Calculated distance to the site's neighbours and change in volume per atom of magnesium-doped crystals

Each row of the table is one of 8 magnesium-doped crystals. The columns give the distance to the site's neighbours and change in volume per atom. All entries were obtained with PBE in GPAW.

| crystal | crystal structure | defect | mean distance to neighbours (Å) | change in volume (%) |
|---|---|---|---|---|
| AlGa2As3 | I-4m2 | Mg-doped, cell of 30 atoms | 2.586 | 1.0 |
| Ga2In3 | I4/mmm | Mg-doped, cell of 25 atoms | 3.312 | -1.2 |
| CaCuP | P6_3/mmc | Mg-doped, cell of 24 atoms | 2.435 | 2.6 |
| LiH | rock salt | Mg-doped, cell of 54 atoms | 1.977 | 1.5 |
| Ga | Cmce | Mg-doped, cell of 32 atoms | 2.813 | 0.6 |
| Si7Ge3 | R3m | Mg-doped, cell of 30 atoms | 2.563 | 1.7 |
| ZrCrAgSe4 | P2/m | Mg-doped, cell of 28 atoms | 2.755 | 0.1 |
| Si11Ge | P3m1 | Mg-doped, cell of 48 atoms | 2.567 | 1.1 |

Sorted by change in volume per atom, the table starts with Mg-doped Ga2In3 at -1.2 %. It ends with Mg-doped CaCuP at 2.6 %. The table shows a tendency. A larger distance to the site's neighbours usually comes with a smaller change in volume per atom. Compare Mg-doped CaCuP with Mg-doped LiH. Mg-doped CaCuP has the larger distance to the site's neighbours of the two, 2.435 Å against 1.977 Å. Its change in volume per atom is still larger, 2.6 % against 1.5 %. This pair is an exception. Taken together, the 3 crystals that contain gallium average 0.1 % in change in volume per atom. The remaining crystals average 1.4 %.